For 10 point defects in crystals that contain niobium, change in volume per atom, density of states near the Fermi level and substitution energy were calculated with HSE06, using the unnamed plane-wave code.

\begin{tabular}{lrrrrr}
\hline
crystal & crystal structure & defect & change in volume (\%) & DOS within 0.4 eV of the Fermi level (states/eV per atom) & substitution energy (eV) \\
\hline
NbB & Cmcm & Ga-doped, cell of 28 atoms & 3.2 & 0.20 & 2.624 \\
Nb2Si3C5 & P3m1 & Ge-doped, cell of 40 atoms & 2.6 & 0.26 & 3.079 \\
Nb2Ni & I4/mcm & Zr-doped, cell of 24 atoms & 1.0 & 0.79 & -0.089 \\
NbIr & P4/mmm & Zr-doped, cell of 32 atoms & 0.7 & 0.65 & -0.442 \\
Nb3S4 & P6\_3/m & P-doped, cell of 28 atoms & 0.0 & 0.27 & 0.602 \\
Nb3Mo13 & Pm-3m & Re-doped, cell of 32 atoms & -0.1 & 0.37 & -0.230 \\
Nb4O5 & P4\_2/nmc & N-doped, cell of 36 atoms & -0.2 & 0.20 & 2.967 \\
Nb4WMo3 & P4/mmm & Mn-doped, cell of 32 atoms & -0.7 & 0.57 & 1.818 \\
NbB2 & P6/mmm & V-doped, cell of 54 atoms & -0.8 & 0.29 & 0.359 \\
Nb3In & Pm-3n & Ge-doped, cell of 32 atoms & -1.0 & 1.00 & -1.377 \\
\hline
\end{tabular}

The highest substitution energy belongs to Ge-doped Nb2Si3C5 (3.079 eV), the lowest to Ge-doped Nb3In (-1.377 eV). Crystals with a higher substitution energy mostly have a lower density of states near the Fermi level. An exception: Mn-doped Nb4WMo3 has a higher substitution energy than V-doped NbB2 (1.818 eV against 0.359 eV), while its density of states near the Fermi level is higher (0.57 states/eV per atom against 0.29 states/eV per atom).

Energies are given for neutral defects, taking the pure elements as the source and sink of atoms.